The density, maximum zone-centre phonon frequency without LO shift and minimum optical phonon frequency of 11 crystals of space group Cmmm that contain oxygen were calculated with MACE-MPA-0 by means of MACE 0.3.16. The values are reported in the table below. The mean atomic mass is included for comparison. It is obtained from the formula rather than from the calculations.

| crystal | density (g/cm³) | max. phonon at Γ, no LO shift (cm⁻¹) | min. optical phonon at Γ (cm⁻¹) | mean atomic mass (u) |
|---|---|---|---|---|
| CrSiO4 | 4.408 | 770.54 | 153 | 24.0 |
| Mg3ZnO4 | 4.303 | 533.76 | 143 | 25.3 |
| Sr3Ru2SnO9 | 6.162 | 745.29 | -97 | 48.5 |
| La2LuTaO7 | 7.645 | 707.39 | -122 | 67.8 |
| ScAsO4 | 4.618 | 747.48 | 127 | 30.6 |
| WTeO6 | 5.524 | 921.37 | -86 | 50.9 |
| TaBiSe2O2 | 7.968 | 547.36 | -49 | 96.6 |
| PtRuO4 | 8.945 | 581.41 | 95 | 60.0 |
| Ba3Ti2NbO9 | 6.062 | 512.67 | -192 | 49.6 |
| RhIr3O8 | 10.103 | 648.74 | 123 | 67.3 |
| Hf2GeSnO8 | 7.850 | 749.54 | 86 | 56.4 |

The density ranges from 4.303 g/cm³ for Mg3ZnO4 to 10.103 g/cm³ for RhIr3O8. As a rule, though not without exceptions, the crystals with the higher mean atomic masses are also those with the higher densities. Comparison of La2LuTaO7 with PtRuO4 shows a departure from this pattern. The mean atomic mass of La2LuTaO7 is higher (67.8 u compared with 60.0 u), whereas its density is lower (7.645 g/cm³ compared with 8.945 g/cm³). The atoms of La2LuTaO7 occupy more volume than those of PtRuO4, with 14.7 Å³ per atom compared with 11.1 Å³. This is sufficient to make La2LuTaO7 the less dense of the two, even though its atoms are heavier. Another deviation is observed for WTeO6 and Sr3Ru2SnO9. Of the two, the higher mean atomic mass belongs to WTeO6, at 50.9 u against 48.5 u, whereas the density of WTeO6 is lower, at 5.524 g/cm³ against 6.162 g/cm³. WTeO6 is the less dense of the two even though its atoms are heavier. The reason is that they take up more room: the volume per atom is 15.3 Å³ for WTeO6, against 13.1 Å³ for Sr3Ru2SnO9. For La2LuTaO7 and RhIr3O8 the mean atomic mass is practically the same, 67.8 u against 67.3 u. The density, however, is 7.645 g/cm³ in the one case and 10.103 g/cm³ in the other.

A negative entry in the table of phonon frequencies is to be read as an imaginary frequency. Where one occurs, the structure is not stable in this form.